For this report I calculated the mean nearest-neighbour distances of 12 crystals that contain oxygen with PET-OMat-S+D3(BJ), using UPET 0.3.1, and the results are collected in the table. The column with the mean atomic mass only depends on the formula, so it is not a calculated result.

<table>
<tr><th>crystal</th><th>structure</th><th>mean atomic mass (u)</th><th>mean nearest-neighbour distance (Å)</th></tr>
<tr><td>Zr2Al2O7</td><td>C2/m</td><td>32</td><td>1.815</td></tr>
<tr><td>LaBiS2O</td><td>P4/nmm</td><td>86</td><td>2.520</td></tr>
<tr><td>Si4GeSnO12</td><td>C2</td><td>28</td><td>1.655</td></tr>
<tr><td>BaTa2Nb2O11</td><td>R-3m</td><td>54</td><td>1.937</td></tr>
<tr><td>MgSn2O3</td><td>P2_1/m</td><td>52</td><td>2.091</td></tr>
<tr><td>NbInO4</td><td>P2/c</td><td>45</td><td>1.976</td></tr>
<tr><td>LiTa2AgO6</td><td>Cmmm</td><td>57</td><td>2.082</td></tr>
<tr><td>SiO2</td><td>I-4m2</td><td>20</td><td>1.625</td></tr>
<tr><td>CdCu2SnO4</td><td>P-3m1</td><td>53</td><td>2.121</td></tr>
<tr><td>Si3GeO8</td><td>P3</td><td>24</td><td>1.629</td></tr>
<tr><td>MgSnO2</td><td>P4/nmm</td><td>44</td><td>2.064</td></tr>
<tr><td>GeO2</td><td>P6_322</td><td>35</td><td>1.745</td></tr>
</table>

I found the largest mean nearest-neighbour distance for LaBiS2O, at 2.520 Å, while the smallest belongs to SiO2, at 1.625 Å. As far as I can see, the mean nearest-neighbour distance tends to be larger where the mean atomic mass is higher, with some exceptions. An example that breaks the pattern is BaTa2Nb2O11 compared with MgSn2O3. Its mean atomic mass (54 u) is higher than that of MgSn2O3 (52 u), and still its mean nearest-neighbour distance (1.937 Å) is smaller than the 2.091 Å of MgSn2O3.